# Crystals that contain palladium: minimum optical phonon frequency and mean nearest-neighbour distance

The table below lists the minimum optical phonon frequency and mean nearest-neighbour distance of 7 crystals that contain palladium, all calculated with MACE-MPA-0 in MACE.

```
crystal,structure,min. optical phonon at Γ (cm⁻¹),mean nearest-neighbour distance (Å)
Mg4PdO6,R-3c,-95.9,2.03
YTlPdO4,I4mm,-135.5,2.17
Co2PdRuSi8,Pmmm,74.1,2.34
CoPdSi2,P2_1,81.7,2.38
NiPdSi4,R-3m,-30.2,2.40
Fe3Pd5,Pmm2,61.1,2.64
InCuAgPd,F-43m,105.1,2.78
```

- Mean nearest-neighbour distance and minimum optical phonon frequency broadly move in the same direction in this set: a larger mean nearest-neighbour distance tends to come with a higher minimum optical phonon frequency.
- Compare NiPdSi4 with Co2PdRuSi8. Although NiPdSi4 has the larger mean nearest-neighbour distance, 2.40 Å against 2.34 Å, its minimum optical phonon frequency of −30.2 cm⁻¹ is lower than that of Co2PdRuSi8, 74.1 cm⁻¹.
- Likewise, Fe3Pd5 does not follow the pattern when compared with CoPdSi2. Its mean nearest-neighbour distance is larger, at 2.64 Å against 2.38 Å, while its minimum optical phonon frequency, at 61.1 cm⁻¹, is lower than that of CoPdSi2, which is 81.7 cm⁻¹.

The phonon frequencies are listed below. Where a value is negative, it stands for an imaginary frequency, which tells us that the structure is not stable in the form given here.